## Maximum atomic spin moment and maximum gap near the Fermi level computed for point defects in crystals that contain tantalum

This table contains calculated values of the maximum atomic spin moment and maximum gap near the Fermi level for 9 point defects in crystals that contain tantalum. The calculations were made with PBE in Quantum ESPRESSO 7.5. Relaxation of the crystal structures had been carried out with PBEsol in advance.

| crystal | crystal structure | defect | max. spin moment of an atom (μB) | max. gap near the Fermi level (eV) |
|---|---|---|---|---|
| Na2TaNbO6 | R3 | Hf-doped, cell of 40 atoms | 0.10 | 4.2 |
| Y2TaNbO8 | C2 | H interstitial, cell of 25 atoms | 0.32 | 3.2 |
| LuYTa2O8 | P2 | Ti-doped, cell of 24 atoms | 0.12 | 3.7 |
| Ta2O5 | Pbam | Ta interstitial, cell of 29 atoms | 0.27 | 2.1 |
| Li2TaSbO6 | R3 | Sb vacancy, cell of 39 atoms | 0.81 | 2.0 |
| YTaO4 | P2/c | 25% Hf | 0.13 | 3.4 |
| ScTaO4 | I4_1md | W-doped, cell of 36 atoms | 0.33 | 2.7 |
| LiTaO3 | R3c | Ru-doped, cell of 40 atoms | 1.40 | 1.1 |
| NaLiTa2O6 | R3 | Ta vacancy (site 1 of 2), cell of 39 atoms | 0.26 | 1.0 |

The maximum gap near the Fermi level mostly decreases as the maximum atomic spin moment increases. This does not hold for W-doped ScTaO4 and the Ta vacancy in NaLiTa2O6. The maximum atomic spin moment of W-doped ScTaO4 is larger, 0.33 μB against 0.26 μB, while its maximum gap near the Fermi level is larger, 2.7 eV against 1.0 eV. Averaged over the 3 crystals that contain lithium, the maximum gap near the Fermi level is 1.4 eV. Over the other crystals it is 3.2 eV. The largest maximum gap near the Fermi level in the table is found for Hf-doped Na2TaNbO6 (4.2 eV), the smallest for the Ta vacancy in NaLiTa2O6 (1.0 eV).